Table of density of states near the Fermi level and work function for films with (010) faces

For 12 films with (010) faces, we calculated the density of states near the Fermi level and work function with PBE, using VASP 6.6.1, and gathered the results in the table.

```
crystal        crystal structure                     film  DOS within 0.2 eV of the Fermi level (states/eV per atom)  work function (eV)
TaNbN2(010)                    –   12 Å, N at the surface                                                      0.420                3.87
NiPtSi2(010)              Pmc2_1                   17.6 Å                                                      0.443                4.70
MoSiGe(010)                 Cmmm                    8.1 Å                                                      0.447                4.36
PdSn(010)                      –   8 Å, Pd at the surface                                                      0.449                4.32
AuPdSn8(010)                C222                   17.7 Å                                                      0.464                3.98
TaAl(010)                   Cmmm                   14.8 Å                                                      0.517                4.08
Ga(010)                        –  12 Å, Ga at the surface                                                      0.567                4.37
Ca2CdPd(010)                Amm2                    8.3 Å                                                      0.595                2.81
Sr2CuO3(010)                Immm                    4.0 Å                                                      0.711                3.48
ScNb2VB4(010)               Amm2                    6.6 Å                                                      0.726                3.83
NbW2(010)                   Cmmm                    6.8 Å                                                      0.936                4.72
Co2Si(010)                  Pnma                    5.6 Å                                                      1.020                4.84
```

Knowing the work function of a crystal here tells you little about its density of states near the Fermi level. The 3 crystals that contain silicon have a mean work function of 4.63 eV, compared with 3.94 eV for the rest. TaNbN2(010) and ScNb2VB4(010) have nearly the same work function, 3.87 eV and 3.83 eV, but clearly different densities of states near the Fermi level: 0.420 states/eV per atom against 0.726 states/eV per atom.